Crystals that contain oxygen compared by band gap and bulk modulus

Unnamed-code calculations with r2SCAN give the band gap and bulk modulus of the 10 crystals that contain oxygen listed here. Mean atomic masses derive from the chemical formulas, not from the calculations.

| crystal | band gap (eV) | bulk modulus (GPa) | mean atomic mass (u) |
|---|---|---|---|
| MgO2H2 (P-3m1) | 5.2 | 46 | 11.7 |
| TeO2 (P4_12_12) | 3.5 | 40 | 53.2 |
| Ta2O5 (I4/mmm) | 2.1 | 152 | 63.1 |
| HfO2 (P4_2/mnm) | 4.5 | 224 | 70.2 |
| HgO (P3_221) | 1.7 | 34 | 108.3 |
| TaO2F (P4_2/mmc) | 2.6 | 199 | 58.0 |
| MgCO3 (R-3c) | 5.8 | 113 | 16.9 |
| CaTiO3 (Pnma) | 2.8 | 191 | 27.2 |
| TeO2 (Pbca) | 2.7 | 25 | 53.2 |
| LuAsO4 (I4_1/amd) | 4.7 | 148 | 52.3 |

Band gap and mean atomic mass tend to move in opposite directions across the table. An exception is HfO2: its band gap is larger than that of TeO2 (Pbca) (4.5 eV against 2.7 eV), yet its mean atomic mass is higher (70.2 u against 53.2 u). The band gap ranges from 1.7 eV for HgO to 5.8 eV for MgCO3.